### Crystals that contain tin: mean nearest-neighbour distance, formation energy and density

MACE calculations at the MACE-MPA-0+D3(BJ) level gave the mean nearest-neighbour distance, formation energy and density of 8 crystals that contain tin shown in the table. The mean atomic mass depends only on the formula and is therefore not a calculated result.

```
crystal             mean nearest-neighbour distance (Å)  formation energy (eV/atom)  density (g/cm³)  mean atomic mass (u)
Sr6GeSnO2 (Pmma)                                   2.72                       −1.61            4.846                  74.9
TiSnPb2O6 (P4mm)                                   2.06                       −2.07            8.389                  67.7
SiGe3Sn4O16 (Pmm2)                                 1.90                       −1.97            6.282                  40.7
Mg6SiSn2 (Immm)                                    2.77                       −0.16            3.248                  45.7
SnSiO4 (Pmn2_1)                                    1.87                       −2.28            5.799                  35.1
MgCd2SnO4 (Pmm2)                                   2.07                       −1.59            5.665                  54.0
Mg2SnS3 (Immm)                                     2.59                       −1.15            3.698                  43.9
Sr3Ti2SnO9 (Cmmm)                                  2.11                       −3.08            5.500                  41.4
```

The density is highest for TiSnPb2O6 (8.389 g/cm³) and lowest for Mg6SiSn2 (3.248 g/cm³). The density and the mean nearest-neighbour distance tend to change in opposite directions: crystals with a higher density mostly have a smaller mean nearest-neighbour distance. TiSnPb2O6 has a higher density than SnSiO4 (8.389 g/cm³ against 5.799 g/cm³), but its mean nearest-neighbour distance is larger (2.06 Å against 1.87 Å). Of the crystals in the table, 3 contain magnesium. Their mean density is 4.204 g/cm³, while that of the others is 6.163 g/cm³.